### Crystals of four elements: calculated band gap, mean nearest-neighbour distance and density

For 14 crystals of four elements, the following table gives the band gap, mean nearest-neighbour distance and density. These values come from calculations with r2SCAN, carried out in the unnamed code. The mean atomic mass requires no calculation of the crystal at all, since it follows from the formula.

```
crystal	structure	mean atomic mass (u)	band gap (eV)	mean nearest-neighbour distance (Å)	density (g/cm³)
Zn3InSe3S	P4/mmm	72.5	0.0	2.6670	6.127
Tl3AsSeS2	Cm	118.7	1.3	2.6091	6.893
LiGa2CuTe4	I-42m	90.0	0.5	2.6059	5.279
InAgAsCl	P3m1	83.3	0.7	2.5557	4.922
Ni6Cu2PdSn3	P-3m1	78.5	0.0	2.5294	9.855
Al10Cu3PtRh	Pm	50.6	0.0	2.5120	5.102
AlGa2SbP2	Imm2	58.4	1.1	2.4319	4.209
In4CN2O	I-42m	64.4	0.0	2.1693	6.683
ZrTiWN3	P3m1	60.8	0.0	2.1639	9.626
TiNbCN	C2/m	41.7	0.0	2.1621	6.630
AlIn3PN3	P3m1	55.6	0.0	2.1179	5.636
HfTiW2O8	P2/m	60.2	0.0	1.9880	8.718
MgHfTa2O8	P2	57.7	4.5	1.9529	8.293
Ta2VMoO8	Cm	53.1	0.2	1.9112	6.750
```

The two ends of the table in mean nearest-neighbour distance are Zn3InSe3S, with 2.6670 Å, and Ta2VMoO8, with 1.9112 Å, the former having the largest mean nearest-neighbour distance and the latter the smallest mean nearest-neighbour distance. A general trend links the two properties, in that a higher mean atomic mass usually comes with a larger mean nearest-neighbour distance. Compare HfTiW2O8 with Al10Cu3PtRh: HfTiW2O8 has the higher mean atomic mass, 60.2 u against 50.6 u, while its mean nearest-neighbour distance of 1.9880 Å is smaller than the 2.5120 Å of Al10Cu3PtRh.